## Maximum shift of a host atom and outward shift of the neighbours for a set of nitrogen vacancies

MACE 0.3.16 was used to compute the maximum shift of a host atom and outward shift of the neighbours of 8 nitrogen vacancies with MACE-MPA-0. The table collects the results.

| crystal | crystal structure | defect | max. shift of a host atom (Å) | mean outward shift of neighbours (Å) |
|---|---|---|---|---|
| GaN | rock salt | N vacancy, cell of 31 atoms | 0.012 | 0.012 |
| ZrHf6InN8 | Fm-3m | N vacancy (next to 6 Hf), cell of 31 atoms | 0.029 | 0.023 |
| ZrHf4N5 | R-3m | N vacancy (site 1 of 3), cell of 29 atoms | 0.044 | 0.039 |
| Zr2Hf3N5 | R-3m | N vacancy (site 3 of 3), cell of 29 atoms | 0.050 | 0.040 |
| Zr4HfN5 | I4/m | N vacancy (next to 1 Hf and 5 Zr), cell of 29 atoms | 0.063 | 0.038 |
| ZnGeN2 | R3m | N vacancy (next to 3 Ge and 1 Zn), cell of 27 atoms | 0.106 | -0.057 |
| ScAlN2 | Pmn2_1 | N vacancy (next to 3 Al and 1 Sc), cell of 31 atoms | 0.157 | -0.019 |
| LiYNCl | R3m | N vacancy, cell of 27 atoms | 0.552 | 0.222 |

- The N vacancy in LiYNCl has the largest maximum shift of a host atom in the table, at 0.552 Å. The N vacancy in GaN has the smallest, at 0.012 Å.
- In this set, the maximum shift of a host atom does not track the outward shift of the neighbours. The two seem unrelated.
- Group the crystals by whether they contain zirconium. The 4 that do have a mean maximum shift of a host atom of 0.046 Å. The others have 0.207 Å.